Listed here are 7 crystals with the zinc-blende structure together with their minimum direct gaps, which were computed with SCAN using GPAW. The crystal structures used here had been relaxed beforehand with PBE. The column of mean atomic masses is taken from the formulas and does not come from the calculations.

| crystal | minimum direct gap (eV) | mean atomic mass (u) |
|---|---|---|
| BP | 3.776 | 20.9 |
| ZnS | 2.499 | 48.7 |
| CuCl | 0.814 | 49.5 |
| GaP | 2.069 | 50.3 |
| CdS | 1.387 | 72.2 |
| GaAs | 0.447 | 72.3 |
| InP | 0.762 | 72.9 |

In general, a higher mean atomic mass goes along with a smaller minimum direct gap in this set. This is not without exceptions. GaP, whose mean atomic mass of 50.3 u is higher than that of CuCl (49.5 u), has a minimum direct gap of 2.069 eV, which is larger than the 0.814 eV of CuCl. Similar mean atomic masses, 48.7 u for ZnS and 49.5 u for CuCl, go here with distinctly different minimum direct gaps, 2.499 eV and 0.814 eV. The minimum direct gap ranges from 0.447 eV for GaAs up to 3.776 eV for BP.